### Elastic constant C33 and maximum zone-centre phonon frequency without LO shift of crystals of three elements

Calculated with PET-OMAD-S in UPET 0.3.1: elastic constant C33 and maximum zone-centre phonon frequency without LO shift of 11 crystals of three elements.

```
crystal            C33 (GPa)  max. phonon at Γ, no LO shift (cm⁻¹)
Zr5SiN8 (R-3m)           293                                802.87
TiMoN2 (P4/mmm)          611                                563.06
InBN2 (P-6m2)            192                                826.38
NaHgP (P6_3mc)            38                                236.71
Ga2AsP (P3m1)            149                                336.39
Ca2AsCl (R-3m)            62                                239.33
Cd7SeS6 (R3m)             91                                290.22
Ta3MoSe6 (R3)            235                                281.86
In5Sb3As2 (I-4m2)         63                                202.65
LiAl2Ag2 (P4/nmm)        113                                322.76
GaInSe2 (P4/mmm)          92                                155.02
```

As a rule, where the maximum zone-centre phonon frequency without LO shift is higher, the elastic constant C33 is higher too. Ca2AsCl and GaInSe2 go against this. Ca2AsCl has the higher maximum zone-centre phonon frequency without LO shift (239.33 cm⁻¹ against 155.02 cm⁻¹), yet its elastic constant C33 is lower: 62 GPa against 92 GPa. Of the crystals listed, 3 contain nitrogen. For them the elastic constant C33 averages 365 GPa. The remaining crystals average 105 GPa. TiMoN2 has the highest elastic constant C33 in the table, 611 GPa. NaHgP has the lowest, 38 GPa.